Density of states near the Fermi level, formation energy and volume per atom of crystals of two elements

The table below lists 12 crystals of two elements. For each crystal it gives the density of states near the Fermi level, formation energy and volume per atom. All values were calculated with LDA in VASP 6.6.1.

\begin{tabular}{lrrrr}
\hline
crystal & structure & DOS within 0.2 eV of the Fermi level (states/eV per atom) & formation energy (eV/atom) & volume per atom (Å³) \\
\hline
Co7Ru & Im-3m & 1.8 & 0.2501 & 10.68 \\
Cu3Ir & P6\_3/mmc & 0.9 & 0.1633 & 11.84 \\
Ta2N & I4\_1/amd & 0.4 & -1.1131 & 12.79 \\
V2Co & antifluorite & 1.7 & 0.3472 & 13.31 \\
Ir3Si2 & P-3m1 & 0.2 & -0.6407 & 13.95 \\
Ta3Ga2 & P4/mbm & 0.3 & -0.3387 & 15.88 \\
PtGe & Pnma & 0.2 & -0.5113 & 16.01 \\
RuS2 & rutile & 0.4 & -0.4753 & 16.64 \\
Mg5Au & R32 & 0.3 & -0.2122 & 19.08 \\
Mg2Sn & P-62m & 0.4 & -0.0980 & 22.30 \\
MgSc7 & P-6m2 & 1.9 & 0.0272 & 22.35 \\
HgSb3 & Cu3Au type & 0.7 & 0.2283 & 25.36 \\
\hline
\end{tabular}

A pattern appears when we sort by density of states near the Fermi level. As the density of states near the Fermi level becomes higher, the formation energy mostly becomes higher. Some crystals may break the pattern. The trend has exceptions, and Ta2N and Ta3Ga2 are one example. Ta2N has a higher density of states near the Fermi level than Ta3Ga2 (0.4 states/eV per atom versus 0.3 states/eV per atom). Still, the formation energy of Ta2N is lower (-1.1131 eV/atom versus -0.3387 eV/atom).

The method LDA usually gives slightly smaller volumes than measured. This in turn gives slightly higher densities.